### Table of Drude plasma energy, density of states near the Fermi level and product of resistivity and mean free path for crystals of three elements

r2SCAN calculations in the unnamed plane-wave code supplied the Drude plasma energy, density of states near the Fermi level and product of resistivity and mean free path of the 16 crystals of three elements in the following table.

| crystal | Drude plasma energy (eV) | DOS within 0.2 eV of the Fermi level (states/eV per atom) | resistivity × mean free path (×10⁻¹⁶ Ω m²) |
|---|---|---|---|
| Sc2ZrN3 (P-3m1) | 4.91 | 0.17 | 16.825 |
| Sc2HfN3 (P-3m1) | 5.34 | 0.17 | 14.972 |
| ZrTi2C (Cmmm) | 3.88 | 0.78 | 11.983 |
| TiVC (P4/nmm) | 4.23 | 0.71 | 9.507 |
| Al3RhIr2 (P4/mmm) | 4.28 | 0.21 | 21.802 |
| Sr3InO (Pm-3m) | 3.09 | 0.83 | 21.856 |
| AlCuPt2 (I4/mmm) | 6.95 | 0.23 | 10.965 |
| Al3Cu2Rh (P4/mmm) | 5.88 | 0.33 | 11.479 |
| ZrTi2O (Cmmm) | 3.64 | 0.57 | 14.884 |
| Ti3CN2 (P-3m1) | 6.56 | 0.37 | 7.788 |
| Ti3Cu2Mo (P-3m1) | 3.75 | 1.06 | 10.415 |
| Zr3CN2 (P-3m1) | 7.14 | 0.29 | 8.933 |
| ZrNi2Si2 (I4/mmm) | 5.36 | 0.55 | 9.644 |
| Al3Ni2Rh (P4/mmm) | 5.80 | 0.38 | 10.090 |
| Ba3InO (Pm-3m) | 3.20 | 0.94 | 16.645 |
| Ca3InO (Pm-3m) | 3.85 | 0.63 | 15.639 |

Replacing one element by the next member down its group raises the density of states near the Fermi level each time (Ca3InO 0.63 states/eV per atom, Sr3InO 0.83 states/eV per atom, Ba3InO 0.94 states/eV per atom). Sorting the table by Drude plasma energy shows the density of states near the Fermi level decreasing for the most part. A departure from this is found for Ti3CN2 and Sc2ZrN3. Although the Drude plasma energy of Ti3CN2 is higher (6.56 eV versus 4.91 eV), its density of states near the Fermi level is higher (0.37 states/eV per atom versus 0.17 states/eV per atom).